**A survey of crystals that contain manganese: computed net spin moment per atom and mean nearest-neighbour distance**

The following table reports calculated values of the net spin moment per atom and mean nearest-neighbour distance for 6 crystals that contain manganese, obtained at the PW91 level in VASP 6.6.1. Unlike the other entries, the mean atomic mass is taken from the formula rather than from the calculations.

| crystal | net moment per atom (μB) | mean atomic mass (u) | mean nearest-neighbour distance (Å) |
|---|---|---|---|
| Mn3AlC (Pm-3m) | 0.755 | 40.8 | 2.06 |
| Mn3GaC (Pm-3m) | 0.789 | 49.3 | 2.06 |
| Mn3InC (Pm-3m) | 0.883 | 58.3 | 2.12 |
| MnHgSe2 (R3m) | 1.248 | 103.4 | 2.58 |
| MnZnSe2 (R3m) | 1.250 | 69.6 | 2.50 |
| MnCdSe2 (R3m) | 1.250 | 81.3 | 2.58 |

On the whole, the mean nearest-neighbour distance and the net spin moment per atom rise together: where the mean nearest-neighbour distance is larger, the net spin moment per atom is usually larger too. One pair that goes against it is MnHgSe2 and MnZnSe2. Although MnHgSe2 has the larger mean nearest-neighbour distance, 2.58 Å compared with 2.50 Å, its net spin moment per atom of 1.248 μB is smaller than the 1.250 μB of MnZnSe2. The net spin moment per atom climbs at each step through Mn3AlC 0.755 μB, Mn3GaC 0.789 μB, Mn3InC 0.883 μB, a series in which only one element moves down its group.